# Calculated density, formation energy and mean nearest-neighbour distance for crystals of four elements

The values in the following table are density, formation energy and mean nearest-neighbour distance for 16 crystals of four elements, all computed with PBE in VASP 6.6.1.

```json
[
  {"crystal": "Ta3NbWMo3", "structure": "Cmm2", "density (g/cm³)": 13.59, "formation energy (eV/atom)": -0.083, "mean nearest-neighbour distance (Å)": 2.77},
  {"crystal": "TiIr6SiGe5", "structure": "P-6m2", "density (g/cm³)": 12.86, "formation energy (eV/atom)": -0.246, "mean nearest-neighbour distance (Å)": 2.52},
  {"crystal": "In2Ni2AgAu", "structure": "P-6m2", "density (g/cm³)": 10.53, "formation energy (eV/atom)": 0.084, "mean nearest-neighbour distance (Å)": 2.69},
  {"crystal": "Ti2Ta2CN3", "structure": "Pmm2", "density (g/cm³)": 10.24, "formation energy (eV/atom)": -1.242, "mean nearest-neighbour distance (Å)": 2.15},
  {"crystal": "ScTaRu2Si2", "structure": "Pmn2_1", "density (g/cm³)": 8.72, "formation energy (eV/atom)": -0.757, "mean nearest-neighbour distance (Å)": 2.54},
  {"crystal": "Ba2ZrPbO6", "structure": "P4/mmm", "density (g/cm³)": 7.05, "formation energy (eV/atom)": -2.480, "mean nearest-neighbour distance (Å)": 2.30},
  {"crystal": "CuRu2P2I2", "structure": "F-43m", "density (g/cm³)": 6.42, "formation energy (eV/atom)": -0.180, "mean nearest-neighbour distance (Å)": 2.37},
  {"crystal": "La4TeS3O4", "structure": "Cm", "density (g/cm³)": 5.63, "formation energy (eV/atom)": -2.593, "mean nearest-neighbour distance (Å)": 2.35},
  {"crystal": "AlIn2BSb4", "structure": "P-4m2", "density (g/cm³)": 5.25, "formation energy (eV/atom)": 0.162, "mean nearest-neighbour distance (Å)": 2.63},
  {"crystal": "Zr2NbSiO8", "structure": "Cmmm", "density (g/cm³)": 5.19, "formation energy (eV/atom)": -2.893, "mean nearest-neighbour distance (Å)": 1.92},
  {"crystal": "Mg2TaAlO6", "structure": "P4/mmm", "density (g/cm³)": 5.12, "formation energy (eV/atom)": -2.501, "mean nearest-neighbour distance (Å)": 2.00},
  {"crystal": "Al2In2Sb3As", "structure": "R3m", "density (g/cm³)": 4.76, "formation energy (eV/atom)": -0.169, "mean nearest-neighbour distance (Å)": 2.68},
  {"crystal": "BaTiH2S2", "structure": "Pmm2", "density (g/cm³)": 4.49, "formation energy (eV/atom)": -0.898, "mean nearest-neighbour distance (Å)": 2.19},
  {"crystal": "BaTiB2O6", "structure": "R-3", "density (g/cm³)": 4.02, "formation energy (eV/atom)": -2.824, "mean nearest-neighbour distance (Å)": 1.58},
  {"crystal": "CdSiGe2S5", "structure": "Cm", "density (g/cm³)": 3.95, "formation energy (eV/atom)": -0.259, "mean nearest-neighbour distance (Å)": 2.39},
  {"crystal": "Ca8ZnCuO10", "structure": "R-3m", "density (g/cm³)": 3.83, "formation energy (eV/atom)": -2.505, "mean nearest-neighbour distance (Å)": 2.35}
]
```

Of all entries, Ta3NbWMo3 shows the largest mean nearest-neighbour distance (2.77 Å) and BaTiB2O6 the smallest (1.58 Å). On the whole, the formation energy rises with the mean nearest-neighbour distance: where the mean nearest-neighbour distance is larger, the formation energy is mostly higher too. The tendency does not hold for La4TeS3O4 and Ti2Ta2CN3. Although La4TeS3O4 has the larger mean nearest-neighbour distance, 2.35 Å compared with 2.15 Å, its formation energy of -2.593 eV/atom is lower than the -1.242 eV/atom of Ti2Ta2CN3. With mean nearest-neighbour distances of 2.35 Å and 2.39 Å, La4TeS3O4 and CdSiGe2S5 are close in mean nearest-neighbour distance, yet the formation energy is -2.593 eV/atom for La4TeS3O4 and -0.259 eV/atom for CdSiGe2S5. With PBE, calculated volumes tend to be slightly larger than measured ones. The densities are therefore slightly too low.